Results for crystals of space group P4/mmm: elastic constant C12 and maximum zone-centre phonon frequency without LO shift

For 17 crystals of space group P4/mmm, the elastic constant C12 and maximum zone-centre phonon frequency without LO shift were calculated with SevenNet-l3i5, using SevenNet, and are collected in the table below.

```
crystal	C12 (GPa)	max. phonon at Γ, no LO shift (cm⁻¹)
Eu2TeS	31.8	122.30
Zn4Te2SeS	43.2	179.17
Ga4AgPt	46.9	183.12
Co2NiRu3	214.0	245.61
Ti2CuPt	154.2	272.52
CrMoN2	432.9	486.64
SnPbSeO2	80.5	495.65
TiNbPb2O6	98.4	547.11
BaRu2SnO6	156.6	574.62
Sr2MnAlO6	101.3	578.98
KLaRu2O6	93.3	583.14
Sr3Nb2SnO9	79.0	639.19
Cr2FeRuN	103.7	659.65
ZrSn2PbO6	129.7	743.10
RbKNb2O6	138.6	773.89
NaLaTa2O7	1.6	876.38
Mg3BN3	27.2	1774.42
```

No crystal in the table has an elastic constant C12 above that of CrMoN2, which is 432.9 GPa, and none has one below that of NaLaTa2O7, which is 1.6 GPa. No clear connection between the elastic constant C12 and the maximum zone-centre phonon frequency without LO shift can be read from this table. Not all of these crystals are known to exist outside of calculations, and results of this kind do not decide whether they can be made.